### Table of minimum direct gaps for crystals that contain boron

The table lists minimum direct gaps for 6 crystals that contain boron, calculated with RPBE in PySCF. Prior to these calculations, all structures were relaxed with PBEsol. Mean atomic mass is listed for reference. It is determined by the formula and not by the calculations.

```
crystal     structure  minimum direct gap (eV)  mean atomic mass (u)
BN        zinc blende                      8.8                    12
NaBH4        P4_2/nmc                      7.1                     6
AlBN2            P3m1                      5.1                    16
Ca3BN3         P4/mmm                      0.8                    25
GaBAs2          P-4m2                      0.7                    58
GaIn2BN4         P3m1                      0.3                    46
```

Minimum direct gap ranges from 0.3 eV for GaIn2BN4 to 8.8 eV for BN. Mean atomic mass and minimum direct gap tend to move in opposite directions in this table. The tendency does not hold for BN compared with NaBH4. Although the mean atomic mass of BN is higher (12 u against 6 u), its minimum direct gap, 8.8 eV, is larger than the 7.1 eV of NaBH4.